Crystals that contain oxygen: net spin moments per atom

The table below lists the net spin moments per atom of 9 crystals that contain oxygen, calculated with rSCAN in VASP. The crystal structures used here had been relaxed beforehand with PBEsol. The column of mean atomic masses is derived from the formulas and is independent of the calculations.

| crystal | structure | mean atomic mass (u) | net moment per atom (μB) |
|---|---|---|---|
| Cr2O3 | R-3c | 30 | 0.00 |
| Li2VO2 | C2/m | 19 | 0.00 |
| Ba3Mn2RhO9 | R3m | 51 | 0.07 |
| La2VZnO6 | P4/mmm | 49 | 0.11 |
| Ba3Mn2RuO9 | R3m | 51 | 0.13 |
| TiNb2VO8 | Cm | 34 | 0.18 |
| VCr2O6 | P4_2/mnm | 28 | 0.56 |
| LiFeAsO4 | Pnma | 29 | 0.57 |
| LiMnSnO4 | Pmc2_1 | 35 | 0.57 |

No consistent pattern links the mean atomic mass to the net spin moment per atom among these crystals.